Computed maximum gap near the Fermi level and maximum atomic spin moment for point defects in crystals that contain oxygen

Each row holds one of 12 point defects in crystals that contain oxygen, together with its maximum gap near the Fermi level and maximum atomic spin moment. The values come from r2SCAN calculations run in VASP 6.6.1.

```
crystal	crystal structure	defect	max. gap near the Fermi level (eV)	max. spin moment of an atom (μB)
RbBe2BO3F2	R32	F vacancy, cell of 35 atoms	4.9	0.150
Ca2SiO4	I4/mmm	Sb-doped, cell of 35 atoms	3.1	0.320
YVO4	I4_1/a	W-doped, cell of 24 atoms	2.9	0.446
Ta2O5	C2/c	O vacancy (site 2 of 3), cell of 27 atoms	2.9	0.000
MgCdSn2O6	R3	In-doped, cell of 40 atoms	2.3	0.090
InGaZnO4	R3m	Mn-doped, cell of 49 atoms	1.0	3.781
Zr3GeO8	I-42m	P-doped, cell of 24 atoms	1.0	0.337
Tl2O	–	11.1% N, sheet	0.7	0.491
Bi2SeO2	I4/mmm	3.85% Ru	0.6	3.488
WO3	P-42_1m	4.17% N	0.6	0.526
Mn3O4	I4_1/amd	8.33% Zn	0.5	4.432
NiO	rock salt	3.7% Au	0.4	1.694
```

At the top end of the maximum gap near the Fermi level range stands the F vacancy in RbBe2BO3F2 with 4.9 eV. The bottom end is NiO with 3.7% Au with 0.4 eV. Sorting by maximum atomic spin moment brings out a trend: the maximum gap near the Fermi level is mostly smaller where the maximum atomic spin moment is larger, even if not in every case.

For Mn-doped InGaZnO4 and WO3 with 4.17% N the tendency is reversed: maximum atomic spin moment 3.781 μB against 0.526 μB, maximum gap near the Fermi level 1.0 eV against 0.6 eV, so Mn-doped InGaZnO4 has the larger maximum atomic spin moment but the larger maximum gap near the Fermi level. Likewise, the F vacancy in RbBe2BO3F2 has a larger maximum atomic spin moment than the O vacancy in Ta2O5 (0.150 μB and 0.000 μB, respectively), while its maximum gap near the Fermi level is larger than that of the O vacancy in Ta2O5 (4.9 eV against 2.9 eV).